Below, 9 point defects in crystals that contain tin are listed together with their defect formation energy and gap between filled and empty levels. All values were computed in GPAW with r2SCAN.

<table>
<tr><th>crystal</th><th>crystal structure</th><th>defect</th><th>defect formation energy (eV)</th><th>gap between filled and empty levels (eV)</th></tr>
<tr><td>Si5SnC6</td><td>C2</td><td>C-on-Si antisite (site 1 of 3), cell of 36 atoms</td><td>4.3</td><td>1.744</td></tr>
<tr><td>Sn4Se3S5</td><td>R3m</td><td>S-on-Se antisite, cell of 24 atoms</td><td>-0.1</td><td>0.989</td></tr>
<tr><td>ZrSnS4</td><td>Pc</td><td>Sn-on-Zr antisite, cell of 24 atoms</td><td>4.8</td><td>0.657</td></tr>
<tr><td>Si7Sn</td><td>P-43m</td><td>Si-on-Sn antisite, cell of 32 atoms</td><td>0.0</td><td>0.570</td></tr>
<tr><td>SnSiO4</td><td>Pc</td><td>Sn vacancy, cell of 23 atoms</td><td>10.1</td><td>0.351</td></tr>
<tr><td>Ba2ZrSnO6</td><td>P4/mmm</td><td>H interstitial, cell of 31 atoms</td><td>3.0</td><td>0.000</td></tr>
<tr><td>Si5Ge3Sn2</td><td>Cm</td><td>Sn vacancy (next to 4 Ge), cell of 29 atoms</td><td>2.7</td><td>0.000</td></tr>
<tr><td>SiGe7Sn4</td><td>P3m1</td><td>Ge-on-Sn antisite (site 1 of 4), cell of 36 atoms</td><td>-0.1</td><td>0.000</td></tr>
<tr><td>SiSn</td><td>Imm2</td><td>Sn vacancy (site 3 of 3), cell of 29 atoms</td><td>2.2</td><td>0.000</td></tr>
</table>

A comparison of the gap between filled and empty levels and defect formation energy columns reveals no consistent trend. Here the defects are neutral, and the energies are for atoms exchanged with the pure elements.